The table below lists the outward shift of the neighbours and density of states near the Fermi level of 11 point defects in crystals that contain indium, as calculated with r2SCAN in the unnamed code.

```
crystal,crystal structure,defect,mean outward shift of neighbours (Å),DOS within 0.4 eV of the Fermi level (states/eV per atom)
InBiSbAs,R3m,"Bi-on-As antisite, cell of 28 atoms",0.2,0.52
Ba4Mg2In2Si3Ge,Fmm2,"Ge-on-Mg antisite (next to 1 Ge and 2 Si), cell of 24 atoms",-0.1,0.35
Ca2In8Ag,P4/mmm,"Ag vacancy, cell of 43 atoms",-0.2,0.42
Sc4InN3,P6_3/mmc,"N vacancy (site 2 of 2), cell of 47 atoms",0.1,0.29
Nb15In,Pm-3m,"In-on-Nb antisite (site 2 of 4), cell of 32 atoms",0.0,0.98
In6Sb2As3P,P3m1,"As-on-In antisite (site 1 of 6), cell of 36 atoms",-0.1,0.43
In3Te4,Fd-3m,"Te-on-In antisite (6-fold site), cell of 28 atoms",0.1,0.41
Ga3In5Ir4,P-43m,"Ga-on-In antisite (site 3 of 3), cell of 48 atoms",-0.1,0.46
ScNbInC,P6_3mc,"Nb vacancy, cell of 31 atoms",0.1,0.51
GaInTe2,P4/mmm,"In vacancy, cell of 31 atoms",0.0,0.38
In4Au,I4/mmm,"Au vacancy, cell of 24 atoms",0.0,0.39
```

No clear relation between the outward shift of the neighbours and the density of states near the Fermi level is evident in this table. Of the crystals listed, the In-on-Nb antisite in Nb15In has the highest density of states near the Fermi level, at 0.98 states/eV per atom, and the N vacancy in Sc4InN3 the lowest density of states near the Fermi level, at 0.29 states/eV per atom.